Below are the calculated heat capacity at 300 K and lattice thermal conductivity at 300 K of 8 crystals that contain carbon. The calculations used PBEsol as implemented in Quantum ESPRESSO.

| crystal | structure | isobaric heat capacity at 300 K (J/(K·mol of atoms)) | lattice thermal conductivity at 300 K (W/(m K)) |
|---|---|---|---|
| CaZnC2O6 | R-3 | 16.1 | 3.9 |
| ZnCO3 | R-3c | 16.0 | 4.9 |
| MgCO3 | R-3c | 15.3 | 15.4 |
| TiSi2C3 | I-4m2 | 15.5 | 101.7 |
| Be2C | antifluorite | 12.7 | 112.1 |
| SiC | P6_3mc | 13.6 | 364.4 |
| SiC | zinc blende | 13.6 | 461.8 |
| SiC | wurtzite | 13.6 | 488.8 |

The heat capacity at 300 K ranges from 12.7 J/(K·mol of atoms) for Be2C to 16.1 J/(K·mol of atoms) for CaZnC2O6. On the whole, lattice thermal conductivity at 300 K and heat capacity at 300 K move in opposite directions here: where the lattice thermal conductivity at 300 K is higher, the heat capacity at 300 K is mostly lower. The comparison of SiC (zinc blende) with Be2C runs against the tendency: the lattice thermal conductivity at 300 K of SiC (zinc blende) is higher (461.8 W/(m K) against 112.1 W/(m K)), whereas its heat capacity at 300 K is higher (13.6 J/(K·mol of atoms) against 12.7 J/(K·mol of atoms)). The 3 crystals that contain oxygen have a mean heat capacity at 300 K of 15.8 J/(K·mol of atoms), compared with 13.8 J/(K·mol of atoms) for the others.